Maximum shift of a host atom, maximum gap near the Fermi level and outward shift of the neighbours of point defects in crystals that contain arsenic

For 18 point defects in crystals that contain arsenic, the maximum shift of a host atom, maximum gap near the Fermi level and outward shift of the neighbours were calculated with PBEsol in the unnamed plane-wave code and collected in the table below.

| crystal | crystal structure | defect | max. shift of a host atom (Å) | max. gap near the Fermi level (eV) | mean outward shift of neighbours (Å) |
|---|---|---|---|---|---|
| Ga2In4As3P3 | Cm | P vacancy (site 3 of 3), cell of 35 atoms | 0.87 | 0.2 | -0.1 |
| Ga3InAs4 | P-43m | As vacancy, cell of 31 atoms | 0.98 | 0.3 | -0.3 |
| CsAs4F13 | I-4 | F vacancy (site 2 of 4), cell of 35 atoms | 0.20 | 2.5 | -0.2 |
| Ga2AsP | R3m | Ga-on-As antisite, cell of 28 atoms | 0.08 | 0.5 | 0.0 |
| Cd2AsP3 | C2 | As vacancy, cell of 23 atoms | 0.65 | 0.7 | -0.6 |
| BeSnAs2 | I-42d | Be vacancy, cell of 31 atoms | 0.16 | 0.3 | -0.2 |
| Al2Ga3As5 | R3m | Ga vacancy (site 3 of 3), cell of 39 atoms | 0.30 | 0.6 | -0.2 |
| In4SbAsP2 | Pmm2 | As-on-In antisite (next to 2 P and 2 Sb), cell of 32 atoms | 0.15 | 0.3 | 0.0 |
| Zn3CdAs8 | C222 | Cd-on-Zn antisite (site 2 of 2), cell of 24 atoms | 0.13 | 0.3 | 0.1 |
| Al2AsP | Cm | Al vacancy (site 2 of 6), cell of 47 atoms | 0.34 | 1.0 | -0.2 |
| Al4GaInAs2P4 | C2 | Al-on-Ga antisite, cell of 48 atoms | 0.01 | 1.3 | 0.0 |
| Al2Ga3InAs4P2 | P1 | P-on-As antisite (site 4 of 8), cell of 24 atoms | 0.07 | 1.0 | -0.1 |
| Ga5As4P | Imm2 | Ga-on-As antisite (site 1 of 2), cell of 30 atoms | 0.06 | 0.3 | 0.0 |
| GaIn2As3 | Imm2 | As vacancy (next to 1 Ga and 3 In), cell of 29 atoms | 0.58 | 0.4 | -0.3 |
| Ga2InAsP2 | Imm2 | Ga-on-In antisite, cell of 30 atoms | 0.14 | 0.7 | -0.1 |
| AlIn2As2P | Imm2 | Al vacancy, cell of 29 atoms | 0.40 | 0.5 | -0.2 |
| AgHgAsS3 | Cc | S vacancy (next to 2 Ag, 1 As and 1 Hg), cell of 35 atoms | 1.08 | 0.9 | -0.3 |
| Al2GaAs2P | Cm | P-on-Ga antisite, cell of 36 atoms | 0.11 | 0.5 | 0.0 |

A larger outward shift of the neighbours mostly went together with a smaller maximum shift of a host atom. An exception was the P vacancy in Ga2In4As3P3: its outward shift of the neighbours of -0.1 Å was larger than the -0.2 Å of the F vacancy in CsAs4F13, yet its maximum shift of a host atom, 0.87 Å, was larger than that of the F vacancy in CsAs4F13, 0.20 Å.